**Crystals of three elements, calculated densities of states near the Fermi level**

The table below lists the densities of states near the Fermi level of 17 crystals of three elements, as calculated with optB88-vdW in CP2K. All calculations were performed on structures previously relaxed with PBE+D3(BJ). The mean atomic mass is determined by the formula alone and does not come from the calculations.

```
crystal          mean atomic mass (u)  DOS within 0.2 eV of the Fermi level (states/eV per atom)
Ta2PdSe6 (C2/m)                 104.7                                                      0.144
TiSeS (P3m1)                     53.0                                                      0.239
ZrTeSe (P3m1)                    99.3                                                      0.246
ZnSnN2 (P-6m2)                   53.0                                                      0.256
ZnSiN2 (P-6m2)                   30.4                                                      0.270
Ti2Se3S (P3m1)                   60.8                                                      0.288
Ta3TeS5 (Cm)                     92.3                                                      0.342
ZnGeN2 (P-6m2)                   41.5                                                      0.378
ReWSe4 (Cm)                     114.3                                                      0.385
TaWS4 (P-6m2)                    82.2                                                      0.395
Pd3TeSe5 (P3m1)                  93.5                                                      0.437
TaMoSe4 (P-6m2)                  98.8                                                      0.439
HfTeS (P-6m2)                   112.7                                                      0.477
TaPtS4 (P2/m)                    84.0                                                      0.563
ReMoS4 (P-6m2)                   68.4                                                      0.569
ReSeS (R3m)                      99.1                                                      0.685
NbSeS (R3m)                      68.0                                                      0.909
```

No clear relation between the density of states near the Fermi level and the mean atomic mass is seen in this table.